### Results for crystals of four elements: longitudinal speed of sound, density and shear modulus

This table collects the longitudinal speed of sound, density and shear modulus of 12 crystals of four elements. Each value was calculated in VASP with PBEsol.

| crystal | structure | longitudinal speed of sound (km/s) | density (g/cm³) | shear modulus (GPa) |
|---|---|---|---|---|
| TaNb2VN4 | Pmm2 | 8.24 | 9.7 | 237.52 |
| Ba2TiTaO6 | Fm-3m | 6.53 | 7.6 | 106.88 |
| BaNaNb2O6 | P4/mmm | 7.63 | 5.7 | 105.84 |
| MnFeNiPt | P4mm | 5.15 | 12.0 | 91.67 |
| Sc2InCuO4 | P-6m2 | 6.29 | 5.1 | 52.01 |
| Cd2Ge2AsP3 | C2 | 4.88 | 4.9 | 34.78 |
| AlIn3Sb2P2 | Amm2 | 4.28 | 5.0 | 26.21 |
| NaSbTeSe | R3m | 3.42 | 5.2 | 19.53 |
| MgZnHg2Te4 | Pmm2 | 3.12 | 6.4 | 15.03 |
| InAgTeSe | Pmm2 | 3.37 | 5.9 | 13.93 |
| Cs3RbPd2C4 | Cm | 3.38 | 4.5 | 13.34 |
| CsSnI2Br | Imma | 2.62 | 4.5 | 8.81 |

With 237.52 GPa, the shear modulus of TaNb2VN4 is the highest in the table. That of CsSnI2Br, 8.81 GPa, is the lowest. A crystal with a higher longitudinal speed of sound usually also has a higher shear modulus, with some exceptions. The comparison of Cs3RbPd2C4 with MgZnHg2Te4 departs from the trend: the longitudinal speed of sound is 3.38 km/s for Cs3RbPd2C4 and 3.12 km/s for MgZnHg2Te4, but the shear modulus is 13.34 GPa and 15.03 GPa, so Cs3RbPd2C4 has the lower value. A mean shear modulus of 16.16 GPa is found for the 3 crystals that contain tellurium, compared with 75.23 GPa for the rest.